**A table of computed effective hole mass and band gap for crystals with the half-Heusler structure**

This table gives computed effective hole mass and band gap for 9 crystals with the half-Heusler structure. The calculations used WC as implemented in FLEUR. We used structures relaxed previously with PBEsol. Unlike the other columns, the mean atomic mass comes from the formula.

```
crystal  hole mass (mₑ)  mean atomic mass (u)  band gap (eV)
YNiSb              0.26                 89.79            0.3
VCoSi              0.67                 45.99            0.5
HfNiGe             0.54                103.27            0.6
TiNiGe             0.86                 59.73            0.7
HfPdSi             0.54                104.33            0.7
ZrNiGe             0.59                 74.18            0.7
NbCoSi             0.54                 59.97            0.8
TiCoBi             0.66                105.26            0.9
LiGaC              0.26                 29.56            0.9
```

The effective hole mass and the mean atomic mass show no clear relation in this table. Along the series TiNiGe 0.86 mₑ, ZrNiGe 0.59 mₑ, HfNiGe 0.54 mₑ, one element moves down its group. The effective hole mass falls at each step. The mean effective hole mass is 0.66 mₑ over the 3 crystals that contain germanium. It is 0.49 mₑ over the remaining crystals. VCoSi and TiCoBi nearly match in effective hole mass (0.67 mₑ against 0.66 mₑ). In mean atomic mass they differ clearly (45.99 u against 105.26 u).